### Computed formation energy, mean nearest-neighbour distance and density for crystals of space group Cm

Using PBE in GPAW 26.7.0, we calculated the formation energy, mean nearest-neighbour distance and density of 10 crystals of space group Cm, and the results are listed below. For mean atomic mass, the formula is all that is needed, so this column is not a calculated property. The volumes from PBE are usually slightly larger than measured, so the densities here are likely slightly low.

<table>
<tr><th>crystal</th><th>formation energy (eV/atom)</th><th>mean nearest-neighbour distance (Å)</th><th>density (g/cm³)</th><th>mean atomic mass (u)</th></tr>
<tr><td>SiGe2C2</td><td>0.7582</td><td>1.94</td><td>4.7</td><td>39</td></tr>
<tr><td>Si5SnC2</td><td>0.3129</td><td>2.06</td><td>3.5</td><td>35</td></tr>
<tr><td>Al2In4Sb3N3</td><td>−0.0115</td><td>2.23</td><td>5.9</td><td>77</td></tr>
<tr><td>GaCd2CuS4</td><td>−0.5655</td><td>2.38</td><td>4.5</td><td>61</td></tr>
<tr><td>Si2Ge5Sn</td><td>0.0386</td><td>2.45</td><td>4.6</td><td>67</td></tr>
<tr><td>RbAgAu6S4</td><td>−0.1197</td><td>2.46</td><td>7.5</td><td>125</td></tr>
<tr><td>TaWMo2P4</td><td>−0.6677</td><td>2.47</td><td>9.5</td><td>85</td></tr>
<tr><td>Si3Ge9Sn4</td><td>0.0783</td><td>2.51</td><td>4.8</td><td>76</td></tr>
<tr><td>Ta2Nb4AsP5</td><td>−0.9560</td><td>2.55</td><td>8.2</td><td>80</td></tr>
<tr><td>In3AsP2</td><td>−0.2497</td><td>2.59</td><td>4.9</td><td>80</td></tr>
</table>

A higher mean atomic mass mostly comes with a lower formation energy in this table, though not in every case. Exceptions exist. For Al2In4Sb3N3, the mean atomic mass is 77 u and the formation energy −0.0115 eV/atom, for GaCd2CuS4 they are 61 u and −0.5655 eV/atom, so the mean atomic mass of Al2In4Sb3N3 is higher while its formation energy is higher. At the top end of the formation energy range sits SiGe2C2 with 0.7582 eV/atom, and at the bottom end sits Ta2Nb4AsP5 with −0.9560 eV/atom.